This table contains calculated values of transverse speed of sound, elastic constant C12, Grüneisen parameter and elastic constant C13 for 13 crystals of space group P6/mmm. The calculations used PET-OMAD-S and were carried out in UPET.

| crystal | transverse speed of sound (km/s) | C12 (GPa) | Grüneisen parameter at 300 K | C13 (GPa) |
|---|---|---|---|---|
| SrGa2 | 2.32 | 25.6 | 1.73 | 22.6 |
| YZr3B8 | 5.72 | 53.2 | 1.32 | 113.7 |
| SrZn5 | 2.30 | 41.5 | 1.89 | 43.4 |
| YCo3B2 | 3.81 | 99.2 | 1.64 | 166.9 |
| InNi | 2.33 | 101.1 | 1.78 | 63.2 |
| YRu3B2 | 3.30 | 191.1 | 1.98 | 144.7 |
| Hf3NbB8 | 4.45 | 50.1 | 1.61 | 140.8 |
| YB2 | 5.19 | 50.5 | 1.35 | 78.3 |
| HfTi3B8 | 6.00 | 41.1 | 1.36 | 93.8 |
| LuYCo6B4 | 3.58 | 106.7 | 1.85 | 161.3 |
| Hf3AlB8 | 4.34 | 86.3 | 1.44 | 126.3 |
| HfAl3B8 | 4.65 | 122.4 | 1.65 | 32.8 |
| YZn5 | 2.66 | 56.1 | 1.97 | 58.0 |

- Transverse speed of sound and Grüneisen parameter tend to move in opposite directions in this table.
- Compare YRu3B2 (transverse speed of sound 3.30 km/s, Grüneisen parameter 1.98) with SrGa2 (transverse speed of sound 2.32 km/s, Grüneisen parameter 1.73). Here the crystal with the higher transverse speed of sound has the larger Grüneisen parameter.
- The highest transverse speed of sound in the table belongs to HfTi3B8 (6.00 km/s), the lowest to SrZn5 (2.30 km/s).
- Mean transverse speed of sound: 4.56 km/s for the 9 crystals that contain boron, 2.40 km/s for the remaining crystals.